# A table of volume per atom and density for crystals that contain nickel

For 8 crystals that contain nickel, the volume per atom and density were computed with PBE. The program used was VASP. The table summarises the results. The column of mean atomic masses requires no calculation of this kind, since it is determined by the formula alone.

\begin{tabular}{lrrrr}
\hline
crystal & structure & volume per atom (Å³) & mean atomic mass (u) & density (g/cm³) \\
\hline
Co3NiSi8 & Cmmm & 12.9 & 38 & 4.939 \\
Ni2P & P-62m & 11.2 & 49 & 7.330 \\
NiCu & Cmmm & 11.4 & 61 & 8.888 \\
NiPt4Si5 & P3m1 & 16.0 & 98 & 10.158 \\
CoNiRu2 & P-6m2 & 12.4 & 80 & 10.692 \\
Ni4AgAuSn2 & P4/mmm & 14.9 & 97 & 10.843 \\
MnFeNiPt & Pmm2 & 13.2 & 91 & 11.470 \\
FeNiAu2 & P4/mmm & 14.9 & 127 & 14.195 \\
\hline
\end{tabular}

Of the crystals in the table, NiPt4Si5 has the largest volume per atom, 16.0 Å³, and Ni2P has the smallest, 11.2 Å³. When we compare volume per atom and mean atomic mass, we find that the two tend to rise together: a larger volume per atom mostly goes with a higher mean atomic mass. Not every crystal fits this picture. For Co3NiSi8 the volume per atom is 12.9 Å³, which is larger than the 11.4 Å³ of NiCu, but for NiCu the mean atomic mass is 61 u, and that of Co3NiSi8, 38 u, is lower.